Here are 6 crystals of three elements with their band gaps, calculated with RPBE using GPAW 26.7.0. The crystal structures were relaxed with PBEsol before these calculations. As for the mean atomic mass, that is taken from the formula rather than calculated.

| crystal | structure | band gap (eV) | mean atomic mass (u) |
|---|---|---|---|
| W3SeO12 | P4 | 0.0 | 51.4 |
| LiB2C4 | Amm2 | 0.0 | 10.9 |
| Si3GeC4 | Pm | 0.0 | 25.6 |
| AlBP2 | R3m | 0.5 | 24.9 |
| GeSeS | I2_12_12_1 | 1.8 | 61.2 |
| PbZrO3 | P4mm | 2.3 | 69.3 |

On the whole, the mean atomic mass rises with the band gap in this table. AlBP2 doesn't follow this. Its band gap is larger than that of W3SeO12 (0.5 eV against 0.0 eV), yet its mean atomic mass, 24.9 u, is lower than the 51.4 u of W3SeO12.